### Calculated change in volume per atom and distance to the site's neighbours of point defects in crystals that contain zinc

The values in this table come from PBEsol calculations in the unnamed code and cover the change in volume per atom and distance to the site's neighbours of 18 point defects in crystals that contain zinc.

```
crystal	crystal structure	defect	change in volume (%)	mean distance to neighbours (Å)
CaZnC2O6	R-3	B-doped, cell of 40 atoms	0.3	1.3688
ZnAg2O4	I4_1/amd	B-doped, cell of 28 atoms	-3.2	1.5076
Zn5CdO6	P3m1	Al-doped, cell of 48 atoms	-0.2	1.8109
CaZnO2	P-4m2	Al-doped, cell of 32 atoms	9.8	1.8113
Mg2ZnCdO4	Pmm2	B-doped, cell of 32 atoms	1.3	1.8842
MgZn7O8	P3m1	F-doped, cell of 48 atoms	1.3	2.1717
ZnAl3C3	R3m	14.3% Cd	1.2	2.3035
ZnCuS2	P3m1	25% P, +2% biaxial strain in the (0001) plane	0.3	2.3289
Cu2ZnSnSe4	I-4	Ir-doped, cell of 32 atoms	-2.1	2.3833
Zn5CdTeSe5	Cm	10% Cu	-1.2	2.3944
ZnS	R3m	Ge-doped, cell of 40 atoms	0.8	2.4245
Zn2SeS	P3m1	Mg-doped, cell of 32 atoms	1.0	2.4649
ZnCdSi2As4	I-4	Au-doped, cell of 64 atoms	0.3	2.5133
Zn5HgSeS5	P3m1	Cl-doped, cell of 48 atoms	1.4	2.5532
ZnIn2Se4	I-4	Mg-doped, +0.75% biaxial strain in the (001) plane, cell of 35 atoms	0.6	2.5785
Zn5Cd2Se2S5	R3m	Cl-doped, cell of 42 atoms	1.2	2.6413
ZnCdTe2	Cm	Al-doped, cell of 32 atoms	1.3	2.6678
ZnSb	Pbca	6.25% Ga	0.7	2.7830
```

In this table, the change in volume per atom and the distance to the site's neighbours show no clear relation.